This table holds minimum direct gap, mean nearest-neighbour distance, effective electron mass and formation energy for 12 crystals that contain oxygen. The values come from r2SCAN calculations in VASP.

```json
[
  {"crystal": "Zr3HfO8", "structure": "P4/mmm", "minimum direct gap (eV)": 3.9, "mean nearest-neighbour distance (Å)": 2.1959, "electron mass (mₑ)": 0.9, "formation energy (eV/atom)": -3.7712},
  {"crystal": "Hf3TiO8", "structure": "Pm-3m", "minimum direct gap (eV)": 2.0, "mean nearest-neighbour distance (Å)": 2.1390, "electron mass (mₑ)": 1.8, "formation energy (eV/atom)": -3.6343},
  {"crystal": "BaSrZr2O6", "structure": "Fm-3m", "minimum direct gap (eV)": 3.8, "mean nearest-neighbour distance (Å)": 2.2627, "electron mass (mₑ)": 0.5, "formation energy (eV/atom)": -3.6216},
  {"crystal": "BaCaZr2O6", "structure": "I-42m", "minimum direct gap (eV)": 4.2, "mean nearest-neighbour distance (Å)": 2.2048, "electron mass (mₑ)": 1.0, "formation energy (eV/atom)": -3.5988},
  {"crystal": "BaTiO3", "structure": "P4mm", "minimum direct gap (eV)": 2.6, "mean nearest-neighbour distance (Å)": 2.0972, "electron mass (mₑ)": 0.7, "formation energy (eV/atom)": -3.4546},
  {"crystal": "HfSiO4", "structure": "F-43m", "minimum direct gap (eV)": 5.4, "mean nearest-neighbour distance (Å)": 1.6704, "electron mass (mₑ)": 0.6, "formation energy (eV/atom)": -3.3090},
  {"crystal": "ZrSi2GeO8", "structure": "P3", "minimum direct gap (eV)": 5.3, "mean nearest-neighbour distance (Å)": 1.6530, "electron mass (mₑ)": 0.6, "formation energy (eV/atom)": -2.7902},
  {"crystal": "RbCaCO3F", "structure": "P-6m2", "minimum direct gap (eV)": 5.0, "mean nearest-neighbour distance (Å)": 1.7992, "electron mass (mₑ)": 0.6, "formation energy (eV/atom)": -2.6218},
  {"crystal": "YBO3", "structure": "cubic perovskite", "minimum direct gap (eV)": 4.0, "mean nearest-neighbour distance (Å)": 1.8742, "electron mass (mₑ)": 0.5, "formation energy (eV/atom)": -2.5327},
  {"crystal": "CaSn2PbO6", "structure": "Fm-3m", "minimum direct gap (eV)": 2.4, "mean nearest-neighbour distance (Å)": 2.1946, "electron mass (mₑ)": 0.3, "formation energy (eV/atom)": -1.9680},
  {"crystal": "TiPbBi2O6", "structure": "Pmm2", "minimum direct gap (eV)": 2.0, "mean nearest-neighbour distance (Å)": 2.0736, "electron mass (mₑ)": 0.6, "formation energy (eV/atom)": -1.7833},
  {"crystal": "GeO2", "structure": "P3_121", "minimum direct gap (eV)": 4.1, "mean nearest-neighbour distance (Å)": 1.7612, "electron mass (mₑ)": 0.4, "formation energy (eV/atom)": -1.7464}
]
```

As a rule, a higher formation energy goes with a smaller effective electron mass in this table. HfSiO4 runs against this: its formation energy is higher than that of BaSrZr2O6 (-3.3090 eV/atom against -3.6216 eV/atom), but its effective electron mass is larger (0.6 mₑ against 0.5 mₑ). The 3 crystals that contain hafnium have a mean formation energy of -3.5715 eV/atom, the others one of -2.6797 eV/atom. For Hf3TiO8 and BaCaZr2O6, the formation energy is close (-3.6343 eV/atom, -3.5988 eV/atom), while the effective electron mass is not (1.8 mₑ, 1.0 mₑ). The highest formation energy belongs to GeO2, the lowest to Zr3HfO8.